For this report, 15 crystals of space group C2/m were studied. Their density, mean nearest-neighbour distance and band gap, as calculated with PBE+D3 in CP2K 2026.2, are shown in the table.

| crystal | density (g/cm³) | mean nearest-neighbour distance (Å) | band gap (eV) |
|---|---|---|---|
| Cd2As2O7 | 5.15 | 1.81 | 1.49 |
| GeSnF8 | 4.30 | 1.88 | 3.04 |
| Li2AlGaO4 | 4.25 | 1.98 | 4.61 |
| CdSnO3 | 6.70 | 2.10 | 0.39 |
| Sn6C5 | 7.39 | 2.38 | 0.00 |
| Al2Se3 | 4.31 | 2.43 | 0.70 |
| BaSr3F8 | 4.31 | 2.55 | 6.62 |
| Ge2Sn | 5.24 | 2.56 | 0.00 |
| InAuCl4 | 4.71 | 2.58 | 0.75 |
| La5SbN4 | 6.48 | 2.58 | 0.00 |
| AuSbS2 | 7.43 | 2.62 | 0.00 |
| Hg3Bi2S2Cl8 | 5.51 | 2.62 | 2.77 |
| CuAsBr4 | 4.77 | 2.65 | 0.00 |
| Bi4TeS5 | 6.77 | 2.82 | 0.67 |
| NaTlSb2Te4 | 6.23 | 3.12 | 0.45 |

Li2AlGaO4 and Al2Se3 have nearly the same density (4.25 g/cm³ and 4.31 g/cm³), but their band gap is clearly different, 4.61 eV for Li2AlGaO4 and 0.70 eV for Al2Se3. The density and the band gap tend to move in opposite directions, so a higher density usually comes with a smaller band gap. Bi4TeS5 and Ge2Sn go against this tendency. Bi4TeS5 has the higher density of the two (6.77 g/cm³ against 5.24 g/cm³), but its band gap (0.67 eV) is larger than that of Ge2Sn (0.00 eV). Likewise, NaTlSb2Te4 does not follow the pattern when it is compared with CuAsBr4. With 6.23 g/cm³ for NaTlSb2Te4 and 4.77 g/cm³ for CuAsBr4, NaTlSb2Te4 has the higher density, but its band gap is larger (0.45 eV against 0.00 eV).

In general, PBE+D3 gives band gaps smaller than those that are measured.